### Refractive index, longitudinal speed of sound and band gap for a set of crystals that contain magnesium

I ran PBE calculations in VASP for 11 crystals that contain magnesium, and the table below gives the refractive index, longitudinal speed of sound and band gap that came out of them.

| crystal | long-wavelength refractive index | longitudinal speed of sound (km/s) | band gap (eV) |
|---|---|---|---|
| MgZnSe2 (P6_3mc) | 2.4 | 4.343 | 1.542 |
| Mg2ZnCdSe4 (P-42m) | 2.4 | 4.129 | 1.561 |
| CaMg2N2 (P-3m1) | 2.4 | 8.291 | 2.012 |
| CaMgAsI (Pmm2) | 2.3 | 3.167 | 1.058 |
| BaMgTi2O6 (Pmm2) | 2.1 | 4.131 | 2.562 |
| MgS (zinc blende) | 2.0 | 6.367 | 3.378 |
| MgIn2O4 (spinel) | 2.0 | 6.054 | 1.829 |
| Mg4PBr5 (P-62m) | 1.9 | 3.709 | 1.877 |
| Mg4SiSnO8 (F-43m) | 1.8 | 7.847 | 2.982 |
| MgSiO3 (R-3) | 1.8 | 9.736 | 5.810 |
| MgBeO2 (Cm) | 1.8 | 8.911 | 4.321 |

The longitudinal speed of sound ranges from 3.167 km/s for CaMgAsI up to 9.736 km/s for MgSiO3. The band gap follows the longitudinal speed of sound fairly well, in the sense that crystals whose longitudinal speed of sound is higher mostly have a larger band gap too. Not every pair fits, though. MgZnSe2 has a longitudinal speed of sound of 4.343 km/s and Mg4PBr5 one of 3.709 km/s, so MgZnSe2 is the one with the higher longitudinal speed of sound, and still its band gap of 1.542 eV is smaller than the 1.877 eV of Mg4PBr5. The 5 crystals that contain oxygen have a mean longitudinal speed of sound of 7.336 km/s, while the others average 5.001 km/s. With PBE, calculated band gaps usually come out smaller than measured values.